The table lists the effective hole mass and band gap of 9 crystals that contain oxygen, calculated with PBE in CP2K 2026.2. A relaxation with PBEsol provides the crystal structures used here. We obtain the mean atomic mass from the formula, not from the calculations. Band gaps calculated with PBE are usually smaller than measured ones. Whether every one of these crystals can be made remains open, since calculations of this kind do not show it. Some exist only on paper.

\begin{tabular}{lrrrr}
\hline
crystal & structure & hole mass (mₑ) & mean atomic mass (u) & band gap (eV) \\
\hline
Ba3Ti2SnO9 & Cmmm & 1.13 & 51.36 & 2.270 \\
BaSrWMoO8 & I-4 & 2.78 & 52.73 & 4.066 \\
La4Hf3TiO14 & R-3m & 0.71 & 61.95 & 3.352 \\
ScAl2BiO6 & I-42m & 1.03 & 40.39 & 2.496 \\
ScInCu2O4 & P312 & 3.55 & 43.86 & 1.194 \\
Zr2HfTiO8 & I-42m & 1.58 & 44.73 & 3.415 \\
Sc2ReO5 & P4/n & 1.74 & 44.51 & 0.629 \\
MgO & R-3m & 1.57 & 20.15 & 4.047 \\
TiO2 & Pbca & 1.47 & 26.62 & 2.311 \\
\hline
\end{tabular}

La4Hf3TiO14 shows the smallest effective hole mass, 0.71 mₑ, and ScInCu2O4 the largest, 3.55 mₑ. Knowing the effective hole mass tells us little about the band gap here. The 4 crystals that contain titanium have a mean effective hole mass of 1.22 mₑ, the others one of 2.13 mₑ.